Point defects in crystals that contain aluminium: maximum atomic spin moment and maximum gap near the Fermi level

Listed here are 19 point defects in crystals that contain aluminium together with their maximum atomic spin moment and maximum gap near the Fermi level, each obtained from an HSE06 calculation in VASP. Atomic positions and cells were taken from a prior relaxation with r2SCAN.

```
crystal,crystal structure,defect,max. spin moment of an atom (μB),max. gap near the Fermi level (eV)
ScAl3O6,R3,"Cd-doped, cell of 40 atoms",0.138,6.1
Al2O3,R3m,"Al vacancy (5-fold site), cell of 34 atoms",0.617,4.0
CaTaAlO5,C2/c,"Cd-doped, cell of 32 atoms",0.308,3.9
AlN,wurtzite,"Ge-doped, cell of 36 atoms",0.220,3.6
GaAlN2,P3m1,"Zn-doped, cell of 36 atoms",0.162,3.6
Mg3Al2O6,R3m,"Mg vacancy (site 2 of 3), cell of 43 atoms",0.539,3.2
MgAl2O4,spinel,"P-doped, cell of 56 atoms",0.328,3.1
AlGa5N6,R3,20% Fe,4.030,2.9
Al2GaInS6,R3,"Cd-doped, cell of 30 atoms",0.102,2.1
AlAgO2,R-3m,"Hg-doped, cell of 28 atoms",0.127,2.0
LaAlO3,R-3c,12.5% Ni,0.911,2.0
Al5GaN6,P3m1,"Al vacancy (site 1 of 5), cell of 47 atoms",0.543,1.7
Al2GaIn3N6,Cm,"N interstitial, cell of 25 atoms",0.403,1.6
AlInAsP,P3m1,"Si-doped, cell of 36 atoms",0.069,1.6
Al3GaP4,Amm2,"P vacancy (next to 4 Al), cell of 31 atoms",0.075,1.3
AlCuTeS,I2_12_12_1,"Co-doped, cell of 32 atoms",2.415,1.1
AlCuHg2S4,I-4,"Au-doped, cell of 40 atoms",0.233,0.8
Al2CuAsSe2,I-4m2,"Sb-doped, cell of 30 atoms",0.331,0.8
InAlN2,P3m1,"Al vacancy, cell of 35 atoms",0.500,0.5
```

No consistent pattern links the maximum atomic spin moment to the maximum gap near the Fermi level among these crystals.